Values of distance to the site's neighbours and change in volume per atom in point defects in crystals that contain magnesium

Here we report calculated distance to the site's neighbours and change in volume per atom for 11 point defects in crystals that contain magnesium. All values come from SevenNet-l3i5 calculations run in SevenNet 0.13.0.

\begin{tabular}{lrrrr}
\hline
crystal & crystal structure & defect & mean distance to neighbours (Å) & change in volume (\%) \\
\hline
MgAg3 & Cmmm & Al-doped, cell of 32 atoms & 2.917 & -0.636 \\
MgWO4 & P2/c & Te-doped, cell of 24 atoms & 1.980 & 0.211 \\
Mg2Cd2Te3Se & R3m & Sb-doped, cell of 32 atoms & 2.777 & 0.231 \\
MgZn2O3 & P3m1 & 16.7\% N & 2.049 & 0.691 \\
MgCr2S4 & spinel & 25\% Pd & 2.434 & 0.704 \\
MgGeN2 & R-3m & C-doped, cell of 28 atoms & 2.139 & 0.804 \\
MgZnTe2 & P-4m2 & Ag-doped, cell of 32 atoms & 2.811 & 1.134 \\
Mg2ZrO4 & I-42d & 12.5\% N & 2.085 & 1.660 \\
Mg2ZnO3 & I4/mmm & 16.7\% N, +0.75\% biaxial strain in the (001) plane & 2.162 & 1.874 \\
Mg4Zn3O7 & R-3m & 11.1\% In & 2.226 & 2.707 \\
Mg3ZnO4 & C2/m & In-doped, cell of 32 atoms & 2.221 & 3.512 \\
\hline
\end{tabular}

- The change in volume per atom and the distance to the site's neighbours do not appear to be related in any systematic way here.
- The distance to the site's neighbours ranges from 1.980 Å for Te-doped MgWO4 to 2.917 Å for Al-doped MgAg3.
- Averaged over the 6 crystals that contain oxygen, the distance to the site's neighbours is 2.120 Å. For the remaining crystals it is 2.616 Å.